### Crystals of space group P3m1 that contain sulfur: calculated formation energy and lattice parameter a

Using CP2K with LDA, we calculated the formation energy and lattice parameter a of 14 crystals of space group P3m1 that contain sulfur, and the results are collected in the table. Values of mean atomic mass follow from the formula alone.

| crystal | formation energy (eV/atom) | mean atomic mass (u) | a (Å) |
|---|---|---|---|
| Bi5SbS6 | -0.301 | 113.3 | 4.05 |
| CdHgS2 | -0.467 | 94.3 | 4.12 |
| In8Te2Se3S3 | -0.475 | 94.2 | 4.01 |
| Zn2Cd2TeS3 | -0.601 | 72.4 | 4.01 |
| ZnCdSeS | -0.683 | 72.2 | 3.97 |
| CuSbS2 | -0.134 | 62.4 | 3.68 |
| GaInS2 | -0.672 | 62.2 | 3.67 |
| Zn6TeSeS4 | -0.765 | 60.6 | 3.87 |
| AlAgSb2S5 | -0.466 | 59.9 | 3.73 |
| Al2Ge2Se2S3 | -0.671 | 50.4 | 3.64 |
| MgZnSeS | -1.010 | 50.2 | 3.95 |
| Zn5CdS3O3 | -1.102 | 48.6 | 3.54 |
| Zn5CdS2O4 | -1.202 | 47.3 | 3.44 |
| Al2CuSnS5 | -0.789 | 44.1 | 3.52 |

Among all entries, CdHgS2 shows the largest lattice parameter a (4.12 Å) and Zn5CdS2O4 the smallest (3.44 Å). In general, a larger lattice parameter a goes with a higher mean atomic mass in this table. MgZnSeS and GaInS2 run against this tendency: MgZnSeS has the larger lattice parameter a of the two (3.95 Å against 3.67 Å), yet its mean atomic mass is lower (50.2 u against 62.2 u). The 3 crystals that contain aluminium have a mean lattice parameter a of 3.63 Å, the others one of 3.85 Å.